# Films that contain nitrogen: mean nearest-neighbour distance and surface energy

Calculations with LDA in VASP 6.6.1 gave the mean nearest-neighbour distance and surface energy of 16 films that contain nitrogen, which are listed in the table.

```
crystal	crystal structure	film	mean nearest-neighbour distance (Å)	surface energy (J/m²)
GdN(001)	rock salt	12.2 Å	2.35	1.11
Sc2InN3(100)	C2/m	9.5 Å	2.15	2.45
NbN(11-20)	WC type	7.3 Å	2.12	3.39
TaNbN2(11-20)	P-6m2	7.3 Å	2.12	3.49
HfNbN2(11-20)	P-3m1	7.5 Å	2.10	3.03
AlInSbN(11-20)	R3m	5.8 Å	2.09	0.59
TiMoN2(10-10)	P-3m1	4.9 Å	2.02	2.33
Al2GaAsN2(100)	I-4m2	10.1 Å	1.97	0.93
TaNO(001)	P2_1/c	10.1 Å	1.96	2.15
TaWN2(11-20)	P3m1	6.0 Å	1.96	1.66
ScAlN2(11-20)	P-6m2	3.5 Å	1.92	1.66
Ta2VCN2(010)	Amm2	4.5 Å	1.90	3.84
VN(110)	zinc blende	13.8 Å	1.85	1.93
GaAlN2(11-20)	P3m1	9.4 Å	1.85	2.34
MgGeN2(100)	Pna2_1	5.5 Å	1.81	1.82
ZnSiN2(11-20)	R3m	4.5 Å	1.73	1.76
```

In this set, the mean nearest-neighbour distance did not follow the surface energy in any clear way.